## Calculated volume per atom and density for crystals of space group Pmm2

The table lists volume per atom and density for 18 crystals of space group Pmm2, all calculated with PBE in GPAW.

```json
[
  {"crystal": "Sr2ScTaO6", "volume per atom (Å³)": 13.64, "density (g/cm³)": 6.053},
  {"crystal": "Ti2TaMoSi4", "volume per atom (Å³)": 15.16, "density (g/cm³)": 6.639},
  {"crystal": "In4SbAsP2", "volume per atom (Å³)": 29.35, "density (g/cm³)": 5.077},
  {"crystal": "Ta3NbSi4", "volume per atom (Å³)": 16.10, "density (g/cm³)": 9.647},
  {"crystal": "ScTaSn2O6", "volume per atom (Å³)": 14.33, "density (g/cm³)": 6.481},
  {"crystal": "SiGe", "volume per atom (Å³)": 22.09, "density (g/cm³)": 3.785},
  {"crystal": "Ti2NbWSi4", "volume per atom (Å³)": 15.19, "density (g/cm³)": 6.625},
  {"crystal": "Ni3Si2Ge", "volume per atom (Å³)": 12.31, "density (g/cm³)": 6.855},
  {"crystal": "In4SbAs3", "volume per atom (Å³)": 31.07, "density (g/cm³)": 5.383},
  {"crystal": "TaWC2", "volume per atom (Å³)": 11.05, "density (g/cm³)": 14.613},
  {"crystal": "Pb8Te3Se3S2", "volume per atom (Å³)": 31.84, "density (g/cm³)": 7.633},
  {"crystal": "Ti2V2CN3", "volume per atom (Å³)": 9.30, "density (g/cm³)": 5.619},
  {"crystal": "Ge2SnPb", "volume per atom (Å³)": 31.52, "density (g/cm³)": 6.205},
  {"crystal": "BaNaLi4Si2", "volume per atom (Å³)": 23.00, "density (g/cm³)": 2.204},
  {"crystal": "Sn2TeN", "volume per atom (Å³)": 23.84, "density (g/cm³)": 6.600},
  {"crystal": "Ta3NbP4", "volume per atom (Å³)": 15.98, "density (g/cm³)": 9.866},
  {"crystal": "KYPt2Sb2", "volume per atom (Å³)": 24.32, "density (g/cm³)": 8.669},
  {"crystal": "NiIrW2", "volume per atom (Å³)": 14.35, "density (g/cm³)": 17.892}
]
```

In this table the density and the volume per atom show no clear relation. Mean atomic mass in u divided by volume per atom in Å³, times 1.6605, gives density in g/cm³. Of all entries, Pb8Te3Se3S2 shows the largest volume per atom (31.84 Å³) and Ti2V2CN3 the smallest (9.30 Å³).